Electron affinity and minimum direct gap of films that contain selenium

Listed below are the electron affinity and minimum direct gap of 9 films that contain selenium, as calculated with PBE0@PBE in GPAW. The geometries come from an earlier relaxation with PBE.

| crystal | crystal structure | film | electron affinity (eV) | minimum direct gap (eV) |
|---|---|---|---|---|
| MgPbSeS(11-20) | R3m | 4.0 Å | 2.3 | 4.188 |
| MgZnSe2(11-20) | P3m1 | 4.1 Å | 2.8 | 4.552 |
| CdPbSeS(11-20) | R3m | 4.2 Å | 2.8 | 3.439 |
| ZnCd2SeS2(11-20) | P3m1 | 4.1 Å | 3.2 | 3.861 |
| PbSe(001) | rock salt | 9.3 Å | 3.3 | 1.872 |
| SnPb2SeS2(010) | Cm | 6.4 Å | 3.4 | 1.992 |
| Cd3TeSeS(100) | Imm2 | 6.6 Å | 3.6 | 2.644 |
| Ge5Te3SeS(010) | Cm | 6.2 Å | 3.8 | 1.767 |
| In2SeS(100) | Pmn2_1 | 4.1 Å | 4.0 | 2.573 |

Of all entries, MgZnSe2(11-20) has the largest minimum direct gap (4.552 eV) and Ge5Te3SeS(010) the smallest (1.767 eV). Across the table, a smaller electron affinity is mostly found in crystals whose minimum direct gap is larger. Against this tendency, Cd3TeSeS(100) has a larger minimum direct gap than PbSe(001) (2.644 eV against 1.872 eV) but a larger electron affinity (3.6 eV against 3.3 eV).